### Point defects in crystals that contain aluminium compared by gap between filled and empty levels, maximum shift of a host atom and defect formation energy

Each row is one of 8 point defects in crystals that contain aluminium, with its calculated gap between filled and empty levels, maximum shift of a host atom and defect formation energy. The method was PBE, and the program was VASP 6.6.1.

```
crystal     crystal structure                                               defect  gap between filled and empty levels (eV)  max. shift of a host atom (Å)  defect formation energy (eV)
ScAl2InN4                  Pm                    Sc interstitial, cell of 33 atoms                                     0.000                           0.87                           3.1
Mg3Al2N4                 C2/c                    Al interstitial, cell of 37 atoms                                     0.000                           0.43                           5.8
Al2GaIn3N6                 Cm    Ga-on-In antisite (site 1 of 3), cell of 36 atoms                                     0.845                           0.16                          -1.1
Al6GaAs7                  R3m    As-on-Al antisite (site 3 of 6), cell of 42 atoms                                     0.284                           0.14                           2.2
ScAl3N4                  Pmm2  N vacancy (next to 2 Al and 2 Sc), cell of 31 atoms                                     0.106                           0.13                           4.3
AlN                  wurtzite                    Li interstitial, cell of 37 atoms                                     0.000                           0.13                           4.0
GaAl3N4                    Cm            N vacancy (site 6 of 8), cell of 31 atoms                                     0.000                           0.12                           5.1
GaAlP2                  P-4m2                  Al-on-Ga antisite, cell of 32 atoms                                     1.651                           0.01                          -0.4
```

Averaged over the 4 crystals that contain gallium, the gap between filled and empty levels is 0.695 eV. Over all other crystals it is 0.026 eV. Crystals with a larger gap between filled and empty levels tend to have a lower defect formation energy. Exceptions exist. Take the N vacancy in ScAl3N4: its gap between filled and empty levels, 0.106 eV, is larger than that of the Sc interstitial in ScAl2InN4, 0.000 eV. Yet its defect formation energy, 4.3 eV, is higher than that of the Sc interstitial in ScAl2InN4, 3.1 eV.